## Calculated values of densities across crystals that contain nitrogen

The table below lists the densities of 9 crystals that contain nitrogen, calculated with PBE in VASP. The calculations do not produce the mean atomic mass, which is determined by the formula of each crystal.

```
crystal  structure  mean atomic mass (u)  density (g/cm³)
Al5N           R3m                    25             2.30
Si3N2         R-3c                    22             2.97
CaZr2N3     P4/mmm                    44             4.11
ScSb2N3     P4/mmm                    55             5.53
VN2         I4/mcm                    26             5.68
Zn2GeN2      P-3m1                    46             6.07
Zr2Zn2N      P-3m1                    65             6.62
BiN         P6/mmm                   111             7.64
BiN           Amm2                   111            10.76
```

Sorting the table by density shows the mean atomic mass generally increasing as well, with some exceptions. Si3N2 and Al5N go against this tendency. Si3N2 has the higher density (2.97 g/cm³ against 2.30 g/cm³), yet its mean atomic mass is lower (22 u against 25 u). Al5N has the heavier atoms, yet Si3N2 is the denser crystal. This comes from the larger volume per atom of Al5N, 17.9 Å³ against 12.6 Å³. Of the crystals listed, BiN (Amm2) has the highest density (10.76 g/cm³) and Al5N the lowest (2.30 g/cm³).